For 14 crystals of space group P4_2/nmc, mean nearest-neighbour distance, density and band gap were computed at the LDA level using CP2K and are summarized in the table. Mean atomic masses are derived from the formulae and do not result from the calculations.

| crystal | mean atomic mass (u) | mean nearest-neighbour distance (Å) | density (g/cm³) | band gap (eV) |
|---|---|---|---|---|
| TiO2 | 26.6 | 1.8803 | 4.755 | 2.32 |
| Mg4OF6 | 20.7 | 2.0000 | 3.387 | 5.16 |
| SnO2 | 50.2 | 2.0030 | 7.487 | 1.12 |
| ZrO2 | 41.1 | 2.0695 | 6.335 | 3.95 |
| SiS2 | 30.7 | 2.1377 | 2.595 | 1.19 |
| Ca4OF6 | 26.4 | 2.2568 | 3.163 | 4.79 |
| Zn3P2 | 51.6 | 2.3245 | 4.904 | 0.18 |
| Zn3As2 | 69.2 | 2.4232 | 5.915 | 0.00 |
| ZrS2 | 51.8 | 2.5206 | 4.393 | 0.63 |
| CuI2 | 105.8 | 2.5223 | 5.745 | 0.00 |
| TiSe2 | 68.6 | 2.5273 | 5.655 | 0.00 |
| Zn3Sb2 | 87.9 | 2.5949 | 6.221 | 0.00 |
| ZnI2 | 106.4 | 2.5994 | 5.184 | 2.22 |
| ZrSe2 | 83.1 | 2.6571 | 6.050 | 0.28 |

For ZrO2 3.95 eV, ZrS2 0.63 eV, ZrSe2 0.28 eV, where a single element is replaced by its heavier homologue, the band gap falls at every step. The data show a general trend of mean atomic mass falling with increasing band gap. For ZnI2 and Zn3P2 the trend does not hold: ZnI2 has the larger band gap (2.22 eV, 0.18 eV for Zn3P2), and its mean atomic mass of 106.4 u is higher than the 51.6 u of Zn3P2. The band gap averages 3.47 eV over the 5 entries that contain oxygen and 0.50 eV over all other entries.